### The elastic constant C13, formation energy and shear modulus of crystals of three elements

Here are 12 crystals of three elements, each with its elastic constant C13, formation energy and shear modulus as calculated by MACE-MPA-0. The calculations were run in MACE 0.3.16.

| crystal | structure | C13 (GPa) | formation energy (eV/atom) | shear modulus (GPa) |
|---|---|---|---|---|
| YSc4N5 | I4/m | 88.3 | -1.878 | 147 |
| ScInN2 | P-3m1 | 81.5 | -0.822 | 108 |
| Fe8Co7Ni | P4/mmm | 163.5 | -0.043 | 100 |
| Hf3W2Si3 | P6_3/mcm | 72.3 | -0.607 | 98 |
| HfNbN2 | P4/mmm | 169.5 | -1.387 | 94 |
| Mg2GeO4 | P-3m1 | 56.8 | -2.429 | 57 |
| TiPdSi | P4/nmm | 100.3 | -0.443 | 54 |
| GaIn6P7 | R3m | 42.0 | -0.243 | 29 |
| InNiAg | P3m1 | 66.3 | 0.010 | 24 |
| Li4ZnP2 | R-3m | 10.2 | -0.560 | 15 |
| Mg2AsBr | R-3m | 19.2 | -0.923 | 13 |
| CsRbI2 | R-3m | 7.8 | -1.661 | 5 |

The elastic constant C13 ranges from 7.8 GPa for CsRbI2 up to 169.5 GPa for HfNbN2. Crystals with a higher elastic constant C13 tend to have a higher shear modulus as well. One exception is HfNbN2. Its elastic constant C13 of 169.5 GPa is higher than the 88.3 GPa of YSc4N5, but its shear modulus, at 94 GPa, is lower than that of YSc4N5, at 147 GPa.